Table of minimum direct gaps for crystals that contain zirconium

Calculated values, PBEsol in VASP: minimum direct gaps for 10 crystals that contain zirconium, one row per crystal. The structures are not relaxed at this level. I took them from a PBE relaxation done beforehand. Unlike the other columns, the mean atomic mass is not computed but read off the formula.

```
crystal	minimum direct gap (eV)	mean atomic mass (u)
Sr3Zr2O7 (I4/mmm)	3.33	46.44
Zr3HfO8 (R-3m)	3.60	48.35
ZrHfPb2O6 (P4/mmm)	2.24	78.01
Zr3HfO8 (P-4m2)	4.06	48.35
Ba3Zr2O7 (I4/mmm)	3.21	58.87
ZrHfSiO6 (P3m1)	2.39	43.75
Zr2Pb3O7 (I4/mmm)	2.01	76.34
BaSrZr2O6 (Cmmm)	3.31	50.34
ZrTi2Pb3O9 (Pmm2)	2.35	63.50
Ba2ZrO4 (I4/mmm)	3.18	61.41
```

The minimum direct gap and the mean atomic mass tend to move in opposite directions in this table, although a few rows break the pattern. One exception is BaSrZr2O6: its minimum direct gap is larger than that of ZrHfSiO6 (3.31 eV against 2.39 eV), yet its mean atomic mass is higher (50.34 u against 43.75 u). ZrHfSiO6 and ZrTi2Pb3O9 have nearly the same minimum direct gap (2.39 eV and 2.35 eV), but clearly different mean atomic masses (43.75 u and 63.50 u). The 3 crystals that contain lead have a mean minimum direct gap of 2.20 eV, the others one of 3.30 eV. Not all of these crystals are known to be makeable. Calculations like these cannot settle that, and some exist only on paper.